For 10 niobium vacancies, the table gives the maximum shift of a host atom, defect formation energy and outward shift of the neighbours as calculated in MACE at the MACE-MPA-0 level.

<table>
<tr><th>crystal</th><th>crystal structure</th><th>defect</th><th>max. shift of a host atom (Å)</th><th>defect formation energy (eV)</th><th>mean outward shift of neighbours (Å)</th></tr>
<tr><td>Nb4P3C</td><td>P3m1</td><td>Nb vacancy (site 6 of 8), cell of 47 atoms</td><td>0.23</td><td>1.8</td><td>-0.206</td></tr>
<tr><td>Nb3Ga2</td><td>P4/mbm</td><td>Nb vacancy (4-fold site), cell of 29 atoms</td><td>0.14</td><td>2.2</td><td>-0.141</td></tr>
<tr><td>ZrTaNb2Si8</td><td>C222</td><td>Nb vacancy, cell of 35 atoms</td><td>0.14</td><td>3.7</td><td>-0.037</td></tr>
<tr><td>Nb5Se4</td><td>I4/m</td><td>Nb vacancy (12-fold site), cell of 26 atoms</td><td>0.06</td><td>0.8</td><td>-0.014</td></tr>
<tr><td>Nb2CS</td><td>P6_3/mmc</td><td>Nb vacancy, cell of 31 atoms</td><td>0.11</td><td>2.5</td><td>0.001</td></tr>
<tr><td>NbC</td><td>I4/mmm</td><td>Nb vacancy, −0.8% biaxial strain in the (001) plane, cell of 31 atoms</td><td>0.05</td><td>4.4</td><td>0.021</td></tr>
<tr><td>Nb2GaC</td><td>P6_3/mmc</td><td>Nb vacancy, cell of 31 atoms</td><td>0.08</td><td>3.7</td><td>0.032</td></tr>
<tr><td>Ta2NbN3</td><td>Amm2</td><td>Nb vacancy, cell of 29 atoms</td><td>0.09</td><td>2.1</td><td>0.065</td></tr>
<tr><td>ScNbInC</td><td>P6_3mc</td><td>Nb vacancy, cell of 31 atoms</td><td>0.12</td><td>3.6</td><td>0.103</td></tr>
<tr><td>BaSrNb2O6</td><td>P4/mmm</td><td>Nb vacancy, cell of 29 atoms</td><td>0.37</td><td>1.7</td><td>0.184</td></tr>
</table>

No clear trend links the outward shift of the neighbours to the maximum shift of a host atom across these crystals. The Nb vacancy in BaSrNb2O6 has the largest outward shift of the neighbours in the table, 0.184 Å, and the Nb vacancy in Nb4P3C has the smallest outward shift of the neighbours, -0.206 Å.

Only neutral defects are considered. Their energies assume that atoms are exchanged with the pure elements.